### Calculated elastic constant C44, shear modulus and Debye temperature for crystals that contain zirconium

With PBEsol in the unnamed code, the elastic constant C44, shear modulus and Debye temperature were calculated for 10 crystals that contain zirconium. The results are listed in the table.

```
crystal,structure,C44 (GPa),shear modulus (GPa),elastic Debye temperature (K)
ZrTaNb2N4,P-6m2,182.8,199.84,671.3
Ba2ZrTiO6,P4/mmm,99.8,105.35,569.2
ZrW3C4,R-3m,250.8,187.84,563.4
Zr4AlSiN2,P-6m2,123.7,97.50,534.9
MgZr2P3Cl,P4/mmm,29.9,50.62,435.8
MgZr2IN3,P4/mmm,24.0,57.06,417.8
Zr3Si3N8,P-6,21.4,30.04,381.2
Zr6AlSnC2,Fm-3m,46.5,56.19,372.0
Zr2AlSb3,P-4m2,64.2,69.60,364.8
Zr3AlIn2,P4/mmm,88.0,54.73,334.9
```

At the top of the range in shear modulus stands ZrTaNb2N4, with 199.84 GPa. At the bottom stands Zr3Si3N8, with 30.04 GPa. The elastic constant C44 and the shear modulus tend to rise together. A higher elastic constant C44 is mostly found with a higher shear modulus. Against this tendency, the shear modulus of Zr3AlIn2 (54.73 GPa) is lower than that of MgZr2IN3 (57.06 GPa), although Zr3AlIn2 has a higher elastic constant C44 (88.0 GPa against 24.0 GPa).